The table below lists the mean nearest-neighbour distance and surface energy of 11 films with (11-20) faces, all calculated with MACE-MPA-0 in MACE 0.3.16.

```
crystal           crystal structure    film  mean nearest-neighbour distance (Å)  surface energy (J/m²)
EuGe2(11-20)                 P6/mmm   8.8 Å                               2.7674                   0.49
B2PN(11-20)                     R3m  10.2 Å                               1.6467                   0.60
GaAs(11-20)                wurtzite  10.0 Å                               2.4659                   0.52
AlN(11-20)                 wurtzite   6.2 Å                               1.8383                   2.11
Al4Sb2AsP(11-20)                R3m   8.4 Å                               2.4888                   0.50
InAlN2(11-20)                   R3m   5.0 Å                               1.9029                   1.50
CoNiCu(11-20)                  P3m1   4.9 Å                               2.4097                   2.12
VAlC2(11-20)                   P3m1   8.5 Å                               1.9080                   2.02
Al2Ni(11-20)                  P-3m1   9.7 Å                               2.4145                   1.27
AlNiCu(11-20)                  P3m1   4.0 Å                               2.4108                   1.47
CoAg(11-20)                 WC type   8.1 Å                               2.4813                   0.74
```

Of all the crystals listed, CoNiCu(11-20) has the highest surface energy (2.12 J/m²) and EuGe2(11-20) the lowest (0.49 J/m²). On the whole, crystals with a higher surface energy tend to have a smaller mean nearest-neighbour distance, although the trend is not without exceptions. CoNiCu(11-20) and B2PN(11-20) run against this tendency. Although the surface energy of CoNiCu(11-20) is higher, 2.12 J/m² as against 0.60 J/m², its mean nearest-neighbour distance (2.4097 Å) is larger than that of B2PN(11-20) (1.6467 Å).